For 8 sheets that contain oxygen we computed the energy above the bulk, mean nearest-neighbour distance and layer spacing at the MACE-MPA-0+D3(BJ) level in MACE. The results are given in the following table.

| crystal | form | energy above the bulk (J/m²) | mean nearest-neighbour distance (Å) | layer spacing (Å) |
|---|---|---|---|---|
| Ti2CO2 | 3 layers | 1.02 | 1.906 | 5.35 |
| Ge2CO2 | 3 layers | 0.79 | 1.862 | 6.26 |
| PtO2 | 5 layers | 0.78 | 2.050 | 4.33 |
| Sn3PbO4 | 2 layers | 0.64 | 2.236 | 4.95 |
| K2Pb3C3O9F2 | 2 layers | 0.40 | 1.716 | 11.86 |
| BiClO | 2 layers | 0.37 | 2.572 | 7.26 |
| CeSO | 2 layers | 0.29 | 2.460 | 13.55 |
| Al2Si4O11 | 2 layers | 0.23 | 1.641 | 9.33 |

Of all the crystals listed, CeSO has the largest layer spacing at 13.55 Å, while PtO2 has the smallest at 4.33 Å. The energy above the bulk and the layer spacing mostly move in opposite directions here. A crystal with a higher energy above the bulk usually has a smaller layer spacing.

For Ti2CO2 against PtO2 it works the other way: the higher energy above the bulk belongs to Ti2CO2 (1.02 J/m² against 0.78 J/m²), but the layer spacing of Ti2CO2 is larger (5.35 Å against 4.33 Å). A further exception shows up for Ge2CO2 and Sn3PbO4. With 0.79 J/m² against 0.64 J/m², Ge2CO2 has the higher energy above the bulk of the two, while its layer spacing (6.26 Å) is larger than that of Sn3PbO4 (4.95 Å).